# Point defects in crystals that contain silicon: change in volume per atom and distance to the site's neighbours

Below are 16 point defects in crystals that contain silicon with their change in volume per atom and distance to the site's neighbours. The values come from PBE calculations run in Quantum ESPRESSO.

| crystal | crystal structure | defect | change in volume (%) | mean distance to neighbours (Å) |
|---|---|---|---|---|
| NbNiSi | half-Heusler | Zr-doped, cell of 24 atoms | 0.943 | 2.506 |
| Si2GeC | P3m1 | 12.5% B | 0.686 | 2.063 |
| FeRu2Si | Heusler | Pd-doped, cell of 32 atoms | 0.675 | 2.606 |
| ZrSi5C6 | R3 | 16.7% N | −0.326 | 2.041 |
| SiO2 | C222_1 | 25% Ga | 7.402 | 1.836 |
| Si3C | C2/m | 25% B | 0.607 | 1.679 |
| ZrSiC2 | P3m1 | 16.7% Nb | −1.418 | 2.077 |
| HfSi2SnO8 | I-4m2 | Bi-doped, cell of 48 atoms | 1.967 | 2.323 |
| Si3N4 | I-43d | 6.25% C | 1.210 | 1.832 |
| SiC | Imm2 | B-doped, +2.25% biaxial strain in the (110) plane, cell of 32 atoms | 0.489 | 1.968 |
| CoMoSi | half-Heusler | 12.5% Al | 0.556 | 2.468 |
| NiSi2 | fluorite | 12.5% Cu | 1.605 | 2.412 |
| Si3Ge5Sn2 | R3m | 20% C | −9.967 | 2.300 |
| Si5Ge3 | Pm | 20% As | 2.834 | 2.504 |
| WSi2 | I4/mmm | Mo-doped, −2.4% biaxial strain in the (001) plane, cell of 27 atoms | −0.016 | 2.598 |
| Hf3Si3N8 | R-3m | C-doped, cell of 28 atoms | 1.017 | 2.099 |

The distance to the site's neighbours ranges from 1.679 Å for Si3C with 25% B to 2.606 Å for Pd-doped FeRu2Si. Sorted by distance to the site's neighbours, the crystals show no orderly pattern in their changes in volume per atom.